Computed shear modulus, elastic constant C33, transverse speed of sound and mean nearest-neighbour distance across crystals that contain iron

None of the values below were measured. The shear modulus, elastic constant C33, transverse speed of sound and mean nearest-neighbour distance of these 8 crystals that contain iron were calculated with MACE-MPA-0 in MACE 0.3.16.

| crystal | shear modulus (GPa) | C33 (GPa) | transverse speed of sound (km/s) | mean nearest-neighbour distance (Å) |
|---|---|---|---|---|
| Sc5FeSb3 (P6_3/mcm) | 34 | 97 | 2.47 | 2.7976 |
| FePd (R-3m) | 64 | 323 | 2.59 | 2.6905 |
| Ti2MnAl2FePd2 (P-4m2) | 61 | 176 | 2.92 | 2.6073 |
| Ti2MnFe (P4/mmm) | 83 | 348 | 3.56 | 2.5646 |
| TaNbAl2Fe4 (R-3m) | 125 | 424 | 3.77 | 2.5629 |
| Fe2CoNi (I4/mmm) | 55 | 187 | 2.57 | 2.5116 |
| Al3Fe4 (I4/mmm) | 65 | 176 | 3.37 | 2.5011 |
| TiFeO3 (R32) | 29 | 238 | 2.52 | 2.0072 |

Looking at mean nearest-neighbour distance alone, Sc5FeSb3 leads with 2.7976 Å, and TiFeO3 trails with 2.0072 Å. In this table, elastic constant C33 and mean nearest-neighbour distance show no clear relation to each other.